# Crystals that contain germanium, effective electron mass and density from calculation

Listed are 11 crystals that contain germanium with their effective electron mass and density, as calculated with r2SCAN+D3(BJ)-ATM in the unnamed plane-wave code. The column for mean atomic mass reflects the formula alone, not the calculations.

```
crystal       structure  electron mass (mₑ)  mean atomic mass (u)  density (g/cm³)
MgGeN2            I-42d                0.25                    31              4.5
Ge2SnSe3S3         P31m                0.36                    66              4.8
Si2GeSnO8            Pm                0.36                    31              5.7
Cs4GeSnI7Cl5         P1                0.43                    99              4.2
Ge2CO6             C222                0.48                    28              3.6
MgZnSiGeP4          I-4                0.49                    39              3.2
Cs4GeSnICl11         Cm                0.56                    69              3.6
Cs4GeSnCl12        R-3m                0.65                    64              3.5
Si4GeSnO12           C2                0.75                    28              3.5
ZrSi2GeO8            Pm                0.76                    29              5.2
Sr2HfGeO6         Fm-3m                0.89                    52              7.1
```

No consistent connection between density and effective electron mass appears in the table.